# Films with (101) faces that contain nickel: density of states near the Fermi level, work function and net spin moment per atom

Calculated density of states near the Fermi level, work function and net spin moment per atom of 6 films with (101) faces that contain nickel are given below. Method: PBE. Program: GPAW.

| crystal | crystal structure | film | DOS within 0.2 eV of the Fermi level (states/eV per atom) | work function (eV) | net moment per atom (μB) |
|---|---|---|---|---|---|
| MnFeNi2(101) | – | 8 Å, Mn at the surface | 0.91 | 4.692 | 1.884 |
| FeNi(101) | – | 8 Å, Fe at the surface | 0.91 | 4.891 | 1.701 |
| FeNi2Ru(101) | – | 8 Å, Ru at the surface | 1.14 | 5.158 | 1.125 |
| FeNi2Pt(101) | – | 8 Å, Pt at the surface | 0.93 | 5.227 | 1.088 |
| Ga2NiSe4(101) | I-42m | 14.8 Å | 0.47 | 5.389 | 0.284 |
| KNi2S2(101) | I4/mmm | 11.0 Å | 0.98 | 4.215 | 0.254 |

The largest net spin moment per atom belongs to MnFeNi2(101), at 1.884 μB. The smallest belongs to KNi2S2(101), at 0.254 μB. Net spin moment per atom and density of states near the Fermi level show no clear relation in this table.